**Results for crystals that contain niobium: bulk modulus, Young's modulus and transverse speed of sound**

For 16 crystals that contain niobium, the bulk modulus, Young's modulus and transverse speed of sound were calculated with SevenNet-l3i5 using SevenNet 0.13.0. The results are tabulated below.

```
crystal                    bulk modulus (GPa)  Young's modulus (GPa)  transverse speed of sound (km/s)
LiTaNbAgO6 (R3)                          90.3                  92.07                               2.3
Nb5Se4 (I4/m)                            92.2                  81.69                               2.0
NbZn3 (Cu3Au type)                      128.7                 113.70                               2.3
K2NbSbO6 (Amm2)                         131.1                 220.54                               4.3
HfNbAlC (P-6m2)                         142.3                 173.63                               2.9
BaNbO3 (cubic perovskite)               166.9                 201.00                               3.5
NaNb2BiO6 (Fm-3m)                       167.5                 145.97                               2.9
BaSrNb2O6 (P4/mmm)                      168.1                 190.47                               3.5
Ca2TiNbO6 (P4/mmm)                      174.1                 191.77                               4.2
Ca2NbAlO6 (Fm-3m)                       176.0                 234.09                               4.7
NbAs (I4_1md)                           178.1                 188.97                               3.0
TiTaNb2O8 (Pm)                          188.9                 192.43                               3.4
HfNbO4 (P2_1/c)                         216.7                 197.25                               3.1
TiTaNbC3 (I4mm)                         288.2                 431.07                               4.4
NbMoN2 (P-6m2)                          320.9                 232.07                               3.1
Ta2Nb2CN3 (P-6m2)                       322.5                 319.57                               3.3
```

A higher bulk modulus tended to go with a higher Young's modulus. NbAs and K2NbSbO6 went against this tendency. NbAs had the higher bulk modulus (178.1 GPa against 131.1 GPa), yet its Young's modulus (188.97 GPa) was lower than that of K2NbSbO6 (220.54 GPa).

Across the table, the bulk modulus ranged from 90.3 GPa for LiTaNbAgO6 to 322.5 GPa for Ta2Nb2CN3. Averaged over the 3 crystals that contain carbon, the bulk modulus was 251.0 GPa, against 169.2 GPa for the rest.